### Bulk modulus, mean nearest-neighbour distance and Young's modulus of crystals of four elements

Below are bulk modulus, mean nearest-neighbour distance and Young's modulus for 10 crystals of four elements. They come from calculations with PET-MAD-S 1.6, carried out in UPET 0.3.1.

| crystal | bulk modulus (GPa) | mean nearest-neighbour distance (Å) | Young's modulus (GPa) |
|---|---|---|---|
| Sc2Nb2CN3 (R-3m) | 223.47 | 2.209 | 337.10 |
| Al2InBAs4 (Pm) | 73.47 | 2.304 | 112.35 |
| MgZn3Sb2S (P4/mmm) | 53.01 | 2.641 | 55.12 |
| MgAg2GeS4 (I-4) | 54.52 | 2.341 | 41.06 |
| PdPtPbSb (P3m1) | 98.56 | 2.759 | 77.81 |
| TaWMo2As4 (Pmm2) | 178.82 | 2.562 | 282.51 |
| InBBiAs (R3m) | 59.14 | 2.293 | 90.44 |
| CsTiTlBr6 (P3m1) | 10.85 | 2.736 | 12.12 |
| Si4GeSnC2 (Pm) | 109.15 | 1.965 | 166.49 |
| TiWCN (Cm) | 258.39 | 2.119 | 330.02 |

On the whole, the mean nearest-neighbour distance falls as the Young's modulus rises: where the Young's modulus is higher, the mean nearest-neighbour distance is mostly smaller. Compare TaWMo2As4 and InBBiAs: Young's modulus 282.51 GPa and 90.44 GPa, mean nearest-neighbour distance 2.562 Å and 2.293 Å. Here the crystal with the higher Young's modulus has the larger mean nearest-neighbour distance, against the trend.

Comparing Sc2Nb2CN3 with Si4GeSnC2 gives one more exception. The mean nearest-neighbour distance of Sc2Nb2CN3 is larger than that of Si4GeSnC2 (2.209 Å and 1.965 Å), even though Sc2Nb2CN3 has the higher Young's modulus (337.10 GPa and 166.49 GPa). The largest mean nearest-neighbour distance in the table belongs to PdPtPbSb (2.759 Å), the smallest to Si4GeSnC2 (1.965 Å).